In this section we compare 10 point defects in crystals that contain titanium. With LDA in CP2K, we calculate their maximum atomic spin moment and gap between filled and empty levels, which the table lists. Before these calculations, we relax the crystal structures with PBE.

```
crystal	crystal structure	defect	max. spin moment of an atom (μB)	gap between filled and empty levels (eV)
PbTiO3	P4mm	In-doped, cell of 30 atoms	0.663	0.02
TiZnO3	R-3	Bi-doped, cell of 40 atoms	0.188	0.07
TiMnO3	R-3	Sb-doped, cell of 40 atoms	4.597	0.17
Mg2TiGeO6	R3	Mg-on-Ti antisite, cell of 40 atoms	0.227	0.00
MgTi2MnO6	R3	Ti-on-Mn antisite, cell of 40 atoms	4.583	0.00
Ti3VO8	Pm	O vacancy (site 6 of 8), cell of 23 atoms	1.284	0.00
TiHgN2	P3m1	Si-doped, cell of 36 atoms	0.269	0.00
Zr2TiGeO8	Pmmm	N-doped, cell of 36 atoms	0.945	0.73
TiO2	Pnnm	N-doped, −1.5% biaxial strain in the (100) plane, cell of 48 atoms	0.765	0.54
TiSi2SnO8	Immm	B-doped, cell of 36 atoms	0.706	0.09
```

In this table, the maximum atomic spin moment and the gap between filled and empty levels show no clear relation.